Computed maximum shift of a host atom and gap between filled and empty levels for point defects in crystals that contain mercury

The table lists the maximum shift of a host atom and gap between filled and empty levels of 13 point defects in crystals that contain mercury, which we calculate with PBEsol in VASP.

```
crystal      crystal structure                                                                        defect  max. shift of a host atom (Å)  gap between filled and empty levels (eV)
Hg3Te2Se                  P3m1                                              H interstitial, cell of 25 atoms                          0.677                                      0.00
MgHgS2                     R3m                           S vacancy (next to 1 Hg and 3 Mg), cell of 27 atoms                          1.236                                      1.11
Cd5HgS6                     Pm                                     S vacancy (site 4 of 6), cell of 23 atoms                          1.135                                      1.31
ZnHgSeS                    R3m                                                   S vacancy, cell of 27 atoms                          1.821                                      0.31
Zn2HgTe2Se                P3m1                          Te vacancy (next to 3 Hg and 1 Zn), cell of 23 atoms                          0.723                                      0.18
Zn3Cd2HgTe6               P3m1                             Te-on-Zn antisite (site 1 of 3), cell of 36 atoms                          0.407                                      0.33
HgZnTe2                    R3m                                           Te-on-Zn antisite, cell of 28 atoms                          0.416                                      0.34
Mg2HgTe2Se               I-4m2  Mg-on-Hg antisite, +2.4% biaxial strain in the (001) plane, cell of 30 atoms                          0.032                                      0.98
Zn2Hg2Te3S                  Pm                                    Te vacancy (site 2 of 3), cell of 31 atoms                          0.887                                      0.44
HgTe               zinc blende                                              H interstitial, cell of 33 atoms                          0.624                                      0.00
CdHgTeS                   P3m1        Cd vacancy, +0.8% biaxial strain in the (0001) plane, cell of 35 atoms                          0.423                                      0.00
MgZnHgTe3                 P3m1                                             Cu interstitial, cell of 25 atoms                          0.925                                      0.00
MgHgTeSe                   R3m                                                  Mg vacancy, cell of 27 atoms                          0.376                                      0.00
```

With 1.821 Å, the S vacancy in ZnHgSeS tops the table in maximum shift of a host atom, and the Mg-on-Hg antisite in Mg2HgTe2Se comes last with 0.032 Å. Knowing the maximum shift of a host atom of a crystal here says little about its gap between filled and empty levels. Averaged over the 10 crystals that contain tellurium, the maximum shift of a host atom is 0.549 Å, compared with 1.397 Å for the rest.